### Calculated band gap and effective electron mass for crystals of space group I-42m

Here are 9 crystals of space group I-42m. For each one we give the band gap and effective electron mass, calculated with PBE in GPAW 26.7.0. We did not relax the structures with the same method. That step was done with PBEsol.

\begin{tabular}{lrr}
\hline
crystal & band gap (eV) & electron mass (mₑ) \\
\hline
LaAl2BiO6 & 2.58 & 0.3 \\
CaCu2SnSe4 & 0.35 & 0.1 \\
LiGa2AgS4 & 1.55 & 0.2 \\
CaCu2SiTe4 & 0.87 & 0.5 \\
Ba6SiGeO10 & 3.32 & 0.5 \\
BaCaHf2O6 & 4.18 & 1.0 \\
BaLi2GeSe4 & 1.25 & 0.4 \\
LaLuAl2O6 & 3.90 & 0.7 \\
KAg2PS4 & 1.26 & 0.2 \\
\hline
\end{tabular}

- BaCaHf2O6 has the largest effective electron mass in the table, at 1.0 mₑ. CaCu2SnSe4 has the smallest effective electron mass, at 0.1 mₑ.
- Crystals with a larger effective electron mass tend to have a larger band gap as well.
- Take CaCu2SiTe4 and LiGa2AgS4. The effective electron mass of CaCu2SiTe4 is larger, 0.5 mₑ against 0.2 mₑ. But its band gap is smaller, 0.87 eV against 1.55 eV.
- Among the crystals that contain oxygen, 4 in all, the mean effective electron mass is 0.6 mₑ. Among the others it is 0.3 mₑ.